Calculated values of substitution energy and maximum gap near the Fermi level are given for 11 point defects in crystals that contain selenium. The calculations used r2SCAN in VASP.

```
crystal	crystal structure	defect	substitution energy (eV)	max. gap near the Fermi level (eV)
K3BaSe2Cl	P4/mmm	Te-doped, cell of 28 atoms	3.04	1.6
InCuSiSe4	I-4	Ga-doped, cell of 35 atoms	0.21	1.4
MnCdSe2	Cm	Cl-doped, cell of 32 atoms	0.83	1.3
AlGaAg2Se4	I-4	Zn-doped, cell of 32 atoms	1.59	1.2
SrYCuSe3	Cmcm	Pb-doped, cell of 36 atoms	3.13	1.2
MgCdSeS	Pmm2	As-doped, cell of 32 atoms	2.81	1.1
Pb5Te3Se2	R-3m	Na-doped, cell of 30 atoms	-0.55	1.1
Sc2Ge2Te4Se	Cm	Sn-doped, cell of 36 atoms	3.17	0.8
Mg4ZnHgSe2S4	Cm	Bi-doped, cell of 24 atoms	3.69	0.5
CrAgSe2	R3m	Rb-doped, cell of 28 atoms	-1.17	0.5
Mg5Te3Se2	R-3m	Hg-doped, cell of 30 atoms	2.62	0.4
```

The substitution energy of Bi-doped Mg4ZnHgSe2S4 is the highest in the table, at 3.69 eV, and that of Rb-doped CrAgSe2 the lowest, at -1.17 eV. Sorting by maximum gap near the Fermi level does not bring the substitution energy into any clear order. Crystals that contain magnesium (3 in the table) average 3.04 eV in substitution energy, and the rest 1.28 eV.